**Table of density of states near the Fermi level and maximum shift of a host atom for point defects in crystals that contain tungsten**

We calculate the density of states near the Fermi level and maximum shift of a host atom of 7 point defects in crystals that contain tungsten with r2SCAN, using VASP 6.6.1, and collect the results below.

| crystal | crystal structure | defect | DOS within 0.4 eV of the Fermi level (states/eV per atom) | max. shift of a host atom (Å) |
|---|---|---|---|---|
| WMoSi3Ge | P4mm | Mo-on-W antisite, cell of 24 atoms | 0.12 | 0.00 |
| TiW2CN2 | P-6m2 | W-on-Ti antisite, cell of 24 atoms | 0.14 | 0.02 |
| NbWSi4 | Cmmm | Nb-on-W antisite, cell of 36 atoms | 0.25 | 0.02 |
| WMoN2 | P6_3/mmc | W vacancy, cell of 31 atoms | 0.31 | 0.21 |
| TaW2N3 | R32 | N vacancy, cell of 23 atoms | 0.33 | 0.07 |
| WMo3N4 | P-3m1 | N interstitial, cell of 33 atoms | 0.36 | 0.52 |
| TaW2C3 | P-6m2 | Ta-on-W antisite, cell of 24 atoms | 0.42 | 0.04 |

- In general, where the maximum shift of a host atom is larger, the density of states near the Fermi level is higher too.
- Compare the W vacancy in WMoN2 and the Ta-on-W antisite in TaW2C3. The maximum shift of a host atom of the W vacancy in WMoN2 is larger, 0.21 Å against 0.04 Å, yet its density of states near the Fermi level of 0.31 states/eV per atom is lower than the 0.42 states/eV per atom of the Ta-on-W antisite in TaW2C3.
- The N interstitial in WMo3N4 tops the table in maximum shift of a host atom with 0.52 Å. The Mo-on-W antisite in WMoSi3Ge sits at the bottom with 0.00 Å.
- The 3 crystals that contain molybdenum have a mean maximum shift of a host atom of 0.24 Å, the others 0.04 Å.